Crystals that contain antimony: band gaps

Calculated values (HSE03, VASP 6.6.1) of the band gaps for 10 crystals that contain antimony follow. The geometries come from a prior relaxation with r2SCAN. The formula alone determines the mean atomic mass given in the table.

```
crystal      structure  mean atomic mass (u)  band gap (eV)
Ga3Sb2As         I-4m2                  87.9          0.537
Ga3InSb4          P3m1                 101.4          0.159
FeSbO2F2          C2/c                  41.3          2.010
Al3GaSb2As2         Pm                  68.0          0.657
Al3SbAs2          P3m1                  58.8          1.240
AlGaIn2Sb4       I-42m                 101.7          0.614
MgSb2O6       P4_2/mnm                  40.4          2.861
AlGa7Sb4As4         Pm                  81.4          0.228
IrSb3             Im-3                 139.4          0.542
In2SbP            P3m1                  95.6          0.000
```

Band gap ranges from 0.000 eV for In2SbP to 2.861 eV for MgSb2O6. Where the mean atomic mass is higher, the band gap is mostly smaller. An exception: AlGaIn2Sb4, with mean atomic mass 101.7 u, has a band gap of 0.614 eV, while AlGa7Sb4As4, with mean atomic mass 81.4 u, has 0.228 eV. So AlGaIn2Sb4 has the higher mean atomic mass, but its band gap is larger. For the 3 crystals that contain indium, the mean band gap is 0.258 eV, against 1.154 eV for the others.